We report the calculated distance to the site's neighbours and change in volume per atom of 6 point defects in crystals that contain nitrogen. All values come from GFN1-xTB runs in tblite.

```
crystal   crystal structure                      defect  mean distance to neighbours (Å)  change in volume (%)
B2PN                  P-4m2                      25% Si                             2.10                  14.2
Ti3CN2                 C2/m  As-doped, cell of 36 atoms                             2.39                   2.6
B6AsP2N3                 Cm  Ge-doped, cell of 24 atoms                             1.99                   2.0
B3PN2                  P3m1                       25% O                             1.80                   1.8
B5As2N3                 R3m                    16.7% Sn                             2.10                   1.1
B5PN4                   R3m                     8.33% C                             1.60                   0.1
```

Crystals with a larger change in volume per atom tend to have a larger distance to the site's neighbours as well. Ge-doped B6AsP2N3 departs from this trend: its change in volume per atom of 2.0 % exceeds the 1.1 % of B5As2N3 with 16.7% Sn, yet its distance to the site's neighbours of 1.99 Å is smaller than the 2.10 Å of B5As2N3 with 16.7% Sn. With 2.39 Å, As-doped Ti3CN2 shows the largest distance to the site's neighbours. B5PN4 with 8.33% C shows the smallest, with 1.60 Å.